Exercise on crystals of four elements: volume per atom, maximum zone-centre phonon frequency without LO shift and minimum optical phonon frequency

The table below lists the volume per atom, maximum zone-centre phonon frequency without LO shift and minimum optical phonon frequency of 9 crystals of four elements, all calculated with PBE in VASP.

```
crystal	structure	volume per atom (Å³)	max. phonon at Γ, no LO shift (cm⁻¹)	min. optical phonon at Γ (cm⁻¹)
BaFe2AsP	I4mm	18.983	399.65	92.3
LuAl2BiO6	P4/mmm	10.428	777.41	-252.7
Zn5TeSeS3	R3m	22.632	318.52	33.9
CdHBrO	P6_3mc	17.477	3618.98	17.2
TiTaAlMo	F-43m	16.469	318.45	156.8
Cs2InAuBr6	Fm-3m	34.913	140.51	-35.3
MgZn2CdSe4	P-42m	25.887	284.16	55.2
GaInCdO4	R3m	13.319	578.59	65.1
Al3NiRhIr	P4mm	13.147	397.29	100.0
```

The volume per atom ranges from 10.428 Å³ for LuAl2BiO6 to 34.913 Å³ for Cs2InAuBr6. In most cases, the crystal with the larger volume per atom has the lower maximum zone-centre phonon frequency without LO shift.

CdHBrO and Al3NiRhIr go against this. The volume per atom is larger for CdHBrO (17.477 Å³) than for Al3NiRhIr (13.147 Å³), whereas the maximum zone-centre phonon frequency without LO shift of CdHBrO, 3618.98 cm⁻¹, is higher than that of Al3NiRhIr, 397.29 cm⁻¹. Averaged over the 3 crystals that contain aluminium, the volume per atom is 13.348 Å³. For the remaining crystals the average is 22.202 Å³. Look for negative entries in the phonon table. By convention these are imaginary frequencies, and an imaginary frequency tells us that the structure is not stable as given.